Minimum optical phonon frequency, longitudinal speed of sound, transverse speed of sound and Young's modulus of crystals of space group Pmm2 that contain nickel

What this table holds is the minimum optical phonon frequency, longitudinal speed of sound, transverse speed of sound and Young's modulus of 11 crystals of space group Pmm2 that contain nickel. None of it is measured: every value comes from PET-OMat-S calculations run in UPET.

| crystal | min. optical phonon at Γ (cm⁻¹) | longitudinal speed of sound (km/s) | transverse speed of sound (km/s) | Young's modulus (GPa) |
|---|---|---|---|---|
| NiCuSnBi | 50.5 | 3.62 | 1.9 | 88.93 |
| ZnNiCuPt | 95.2 | 4.38 | 2.1 | 143.03 |
| MnNi4PdPt2 | 88.8 | 4.62 | 2.4 | 196.52 |
| MnNiPd2 | 115.7 | 4.67 | 2.3 | 138.64 |
| Co2NiAg | 97.1 | 4.79 | 2.3 | 130.40 |
| Co2Ni3Pd2Pt | 102.0 | 4.97 | 2.7 | 217.22 |
| MnFeNi5Ir | 123.8 | 5.32 | 3.0 | 241.75 |
| NiMoSiGe | 31.4 | 5.49 | 2.6 | 139.99 |
| MnCo2Ni4Ru | 133.0 | 5.56 | 3.0 | 215.46 |
| Co7Ni | 135.8 | 5.58 | 3.2 | 236.53 |
| FeCo2Ni | 132.5 | 5.69 | 3.0 | 210.70 |

Looking across the table, a higher transverse speed of sound tends to come with a higher minimum optical phonon frequency. The tendency does not hold for every pair. NiMoSiGe has the higher transverse speed of sound (2.6 km/s against 2.1 km/s for ZnNiCuPt), yet its minimum optical phonon frequency of 31.4 cm⁻¹ is lower than that of ZnNiCuPt, at 95.2 cm⁻¹. Of all the crystals here, the minimum optical phonon frequency is highest for Co7Ni (135.8 cm⁻¹) and lowest for NiMoSiGe (31.4 cm⁻¹). The mean minimum optical phonon frequency is 120.1 cm⁻¹ for the 5 crystals that contain cobalt and 84.2 cm⁻¹ for all the rest.